For 12 crystals that contain indium, the table reports densities of states near the Fermi level as obtained from calculations with r2SCAN+rVV10. These calculations were carried out in the unnamed code. The geometries used here come from an earlier relaxation with PBEsol. Unlike the other columns, the mean atomic mass comes from the formula alone.

```
crystal     structure  DOS within 0.2 eV of the Fermi level (states/eV per atom)  mean atomic mass (u)
In3Au2           C2/m                                                       0.38                   148
In3Au            Immm                                                       0.37                   135
In3Ag            Immm                                                       0.37                   113
In3Pd            Immm                                                       0.37                   113
In3Ag2           C2/m                                                       0.33                   112
In3Cu            Immm                                                       0.36                   102
In3Ni            Immm                                                       0.41                   101
In3Cu2           C2/m                                                       0.34                    94
In3AsPN          P3m1                                                       0.10                    77
In3AsN2          P3m1                                                       0.15                    75
Li4In2CoAu        R3m                                                       0.39                    64
Li4ZnIn2Co        R3m                                                       0.43                    48
```

The mean atomic mass and the density of states near the Fermi level do not appear to be related in any clear way in these data. Of the crystals listed, Li4ZnIn2Co has the highest density of states near the Fermi level, at 0.43 states/eV per atom. The lowest density of states near the Fermi level belongs to In3AsPN, at 0.10 states/eV per atom.

Not every crystal considered here is known to be producible. Calculations of this type cannot decide that question, and some of the crystals exist only in theory.